Computed formation energy and density across crystals of space group I4/mcm

Calculations with PBEsol in the unnamed plane-wave code provided the formation energy and density of 12 crystals of space group I4/mcm, which are summarized in the table below. Unlike the other columns, the mean atomic mass is taken from the formula and not from the calculations.

```
crystal	formation energy (eV/atom)	mean atomic mass (u)	density (g/cm³)
RuPbO3	-1.009	71	9.81
MgHfO3	-2.878	50	6.85
Al5Pt	-0.434	55	5.46
In2Co	-0.013	96	8.75
Al5Ni	-0.254	32	3.46
HfPbO3	-2.563	87	10.47
TaSn2	-0.063	139	10.62
Al5Pd	-0.321	40	4.00
FeSb2	0.123	100	8.89
LiSi2	0.219	21	2.56
Mg2Pt	-0.673	81	7.23
InS	-0.445	73	5.06
```

Of all entries, MgHfO3 shows the lowest formation energy, −2.878 eV/atom, and LiSi2 the highest, 0.219 eV/atom. In this table, the density and the formation energy show no clear relation to each other. Among the entries, 3 contain oxygen. Their mean formation energy is −2.150 eV/atom, compared with −0.207 eV/atom for the rest.